# Calculated Young's modulus, longitudinal speed of sound, Debye temperature and lattice parameter c of crystals of space group Cm that contain sulfur

Calculated values of the Young's modulus, longitudinal speed of sound, Debye temperature and lattice parameter c follow for 8 crystals of space group Cm that contain sulfur. The method is r2SCAN, and the program is VASP 6.6.1.

<table>
<tr><th>crystal</th><th>Young's modulus (GPa)</th><th>longitudinal speed of sound (km/s)</th><th>elastic Debye temperature (K)</th><th>c (Å)</th></tr>
<tr><td>Ga4Te2SeS3</td><td>51.2</td><td>3.622</td><td>241</td><td>7.1742</td></tr>
<tr><td>Mg4Te3S</td><td>39.5</td><td>4.181</td><td>220</td><td>7.6582</td></tr>
<tr><td>GaAgHg2Se3S</td><td>43.0</td><td>3.322</td><td>173</td><td>7.1449</td></tr>
<tr><td>Cu2HgSiTe3S</td><td>62.9</td><td>3.717</td><td>222</td><td>7.0423</td></tr>
<tr><td>Mg4TeS3</td><td>49.2</td><td>5.373</td><td>300</td><td>7.1736</td></tr>
<tr><td>GaAgHg2SeS3</td><td>44.9</td><td>3.542</td><td>185</td><td>6.9906</td></tr>
<tr><td>Ag2HgSiTe3S</td><td>32.7</td><td>2.811</td><td>154</td><td>7.4026</td></tr>
<tr><td>Ga4Te2Se3S</td><td>47.4</td><td>3.368</td><td>220</td><td>7.2919</td></tr>
</table>

Highest value of longitudinal speed of sound: Mg4TeS3, 5.373 km/s. Lowest value: Ag2HgSiTe3S, 2.811 km/s. A higher Debye temperature generally goes with a higher longitudinal speed of sound. Compare Ga4Te2SeS3 with Mg4Te3S: the Debye temperature is 241 K and 220 K, so Ga4Te2SeS3 has the higher Debye temperature. The longitudinal speed of sound of Ga4Te2SeS3 (3.622 km/s) is nevertheless lower than that of Mg4Te3S (4.181 km/s). The 3 crystals that contain silver have a mean longitudinal speed of sound of 3.225 km/s. The others have a mean of 4.052 km/s. Whether every crystal listed here can be made is not determined by these calculations, and some are known only as calculated structures.